We ran PBE+D3(BJ) calculations in VASP 6.6.1 on 12 crystals of space group R3m, and the table shows the resulting volume per atom and formation energy.

| crystal | volume per atom (Å³) | formation energy (eV/atom) |
|---|---|---|
| HgSiSb2 | 29.922 | 0.302 |
| ZnSnTeSe | 29.830 | −0.257 |
| RbKSeBr3Cl3 | 29.801 | −1.215 |
| HgCdSe2 | 29.097 | −0.348 |
| Sc2Sb2Te3Se3 | 26.925 | −0.844 |
| Ga2PBr | 26.015 | −0.294 |
| ScGeSbSe4 | 23.584 | −0.466 |
| HfSeS | 22.788 | −1.323 |
| Zr2SeS3 | 22.287 | −1.406 |
| TaNb3S8 | 18.557 | −1.167 |
| CeZrS2O2 | 18.096 | −2.543 |
| NaLuH2F2 | 12.822 | −2.034 |

On the whole, the formation energy follows the volume per atom: where the volume per atom is larger, the formation energy tends to be higher too. The tendency does not hold for RbKSeBr3Cl3 and Ga2PBr. Although the volume per atom of RbKSeBr3Cl3 is larger (29.801 Å³ against 26.015 Å³), its formation energy is lower than that of Ga2PBr (−1.215 eV/atom against −0.294 eV/atom). HgSiSb2 and RbKSeBr3Cl3 match closely in volume per atom (29.922 Å³ versus 29.801 Å³) but are well apart in formation energy, where HgSiSb2 has 0.302 eV/atom and RbKSeBr3Cl3 has −1.215 eV/atom.